Computed values of shear modulus and transverse speed of sound for crystals that contain gallium

In the table I have put together the shear modulus and transverse speed of sound of 15 crystals that contain gallium. I calculated every value myself in UPET 0.3.1 at the PET-OMAD-S level.

```
crystal	shear modulus (GPa)	transverse speed of sound (km/s)
GaInN2 (P4/nmm)	86.7	3.3
ScZrGa2Ge2 (Amm2)	47.6	2.7
Al2GaInSb4 (P-42m)	26.2	2.3
GaIn2AsP2 (Cc)	31.6	2.5
GaCdPd10As2 (Pmmm)	58.9	2.3
AlGa2In3Sb6 (P1)	21.1	2.0
Al2Ga3InN6 (Cm)	93.5	4.1
Sc3Al2GaN6 (Cm)	64.7	4.1
GaInAsP (Pmm2)	32.1	2.5
Ga2In4Sb3P3 (P3m1)	24.9	2.2
AlGa3In2N6 (Cm)	80.3	3.6
BaAl2Ga2 (Fmmm)	25.3	2.3
GaInSeS (P2_1)	19.9	1.9
Sc2Al3GaN6 (Cm)	151.3	5.7
AlGa2InSb3As (Cm)	25.6	2.2
```

At the top of the range for shear modulus is Sc2Al3GaN6 with 151.3 GPa, and at the bottom is GaInSeS with 19.9 GPa. In general I found that a higher transverse speed of sound goes together with a higher shear modulus, but not in every case.

For GaIn2AsP2 and GaCdPd10As2, the relation is reversed. The transverse speed of sound of GaIn2AsP2 is higher (2.5 km/s against 2.3 km/s), but its shear modulus is lower (31.6 GPa against 58.9 GPa). The 5 crystals that contain nitrogen have a mean shear modulus of 95.3 GPa, while the others have a mean of 31.3 GPa.